## Band gap and effective electron mass calculated for crystals that contain germanium

Using GPAW with PBEsol, we calculated the band gap and effective electron mass of 15 crystals that contain germanium. The table summarizes the values. The calculations were performed on crystal structures previously relaxed with PBE.

\begin{tabular}{lrrr}
\hline
crystal & structure & band gap (eV) & electron mass (mₑ) \\
\hline
SiGeO4 & I-4 & 4.619 & 0.56 \\
Si3Ge3N8 & P-6 & 2.986 & 0.36 \\
MgCdGe2O6 & R3 & 2.131 & 0.23 \\
Zr2HfGeS8 & C222 & 0.473 & 0.47 \\
Si2GeCO8 & P3 & 4.040 & 0.82 \\
Si2GeCO8 & C2 & 4.423 & 0.70 \\
GeO2 & C222\_1 & 3.247 & 0.50 \\
Ge2SnN4 & R3m & 0.711 & 0.12 \\
Si2GeSnO8 & P2/m & 2.084 & 0.28 \\
Hf2GeO6 & C2 & 4.322 & 0.63 \\
HfGeO4 & P-4m2 & 0.909 & 0.23 \\
Mg2GeO4 & P-3m1 & 3.281 & 0.36 \\
Si3Ge3N8 & C2 & 2.728 & 0.35 \\
SiGeO4 & P321 & 3.680 & 0.58 \\
ZrSi3Ge2N8 & Pm & 2.247 & 0.47 \\
\hline
\end{tabular}

The effective electron mass ranges from 0.12 mₑ for Ge2SnN4 to 0.82 mₑ for Si2GeCO8 (P3). The effective electron mass and the band gap mostly move in the same direction. A crystal with a larger effective electron mass usually also has a larger band gap. Compare Zr2HfGeS8 and MgCdGe2O6: the effective electron mass is larger for Zr2HfGeS8 (0.47 mₑ as opposed to 0.23 mₑ), yet the band gap of Zr2HfGeS8 is smaller, at 0.473 eV against 2.131 eV.